## Density of states near the Fermi level and work function for a set of films with (100) faces

The table lists density of states near the Fermi level and work function for 9 films with (100) faces. All values were calculated with r2SCAN in VASP 6.6.1. A separate PBE relaxation preceded these calculations.

```
crystal	crystal structure	film	DOS within 0.2 eV of the Fermi level (states/eV per atom)	work function (eV)
OsB2(100)	Pmmn	8.7 Å	0.231	5.048
PdPtSi2(100)	Pmn2_1	7.2 Å	0.380	4.867
ZrPtGe2(100)	Pmn2_1	6.2 Å	0.429	4.435
NbWO4(100)	Cmmm	10.6 Å	0.479	4.558
LaCu2Ge2(100)	I4/mmm	6.4 Å	0.518	3.970
TiSi2(100)	Fddd	6.0 Å	0.608	4.014
TaW(100)	Cmmm	8.1 Å	1.016	3.956
LuZrSb(100)	I4/mmm	4.3 Å	1.444	3.762
CsO2(100)	I4/mmm	4.5 Å	2.110	3.728
```

A larger work function mostly goes with a lower density of states near the Fermi level here. Compare NbWO4(100) (work function 4.558 eV, density of states near the Fermi level 0.479 states/eV per atom) with ZrPtGe2(100) (work function 4.435 eV, density of states near the Fermi level 0.429 states/eV per atom). NbWO4(100) has the larger work function, yet the higher density of states near the Fermi level.